The table below lists the ionisation energy, electron affinity and minimum direct gap of 9 films with (001) faces, which I calculated with HSE06 in VASP 6.6.1. All structures had been relaxed with PBE first, and the calculations here were done on those.

\begin{tabular}{lrrrrr}
\hline
crystal & crystal structure & film & ionisation energy (eV) & electron affinity (eV) & minimum direct gap (eV) \\
\hline
Ru2Sb2TeS(001) & P2\_1 & 12.0 Å & 4.220 & 4.07 & 0.2 \\
SrO(001) & rock salt & 15.6 Å & 4.546 & 1.13 & 3.4 \\
GaN(001) & rock salt & 8.5 Å & 5.279 & 3.99 & 2.7 \\
NaBiO2(001) & C2/c & 9.6 Å & 5.283 & 2.37 & 2.9 \\
TlI(001) & rock salt & 10.7 Å & 5.890 & 2.70 & 3.2 \\
AgCl(001) & rock salt & 11.2 Å & 6.620 & 3.99 & 3.8 \\
CsCl(001) & rock salt & 14.2 Å & 6.719 & 0.96 & 5.8 \\
Cs2CdF4(001) & I4/mmm & 7.4 Å & 6.811 & 1.07 & 6.5 \\
SiO2(001) & – & 8 Å, Si at the surface & 8.171 & 3.88 & 4.3 \\
\hline
\end{tabular}

In terms of ionisation energy, SiO2(001) was at the top with 8.171 eV and Ru2Sb2TeS(001) at the bottom with 4.220 eV. There was a general tendency for a higher ionisation energy to go with a larger minimum direct gap. One exception was NaBiO2(001): its ionisation energy was higher than that of SrO(001) (5.283 eV against 4.546 eV), yet its minimum direct gap was smaller (2.9 eV against 3.4 eV).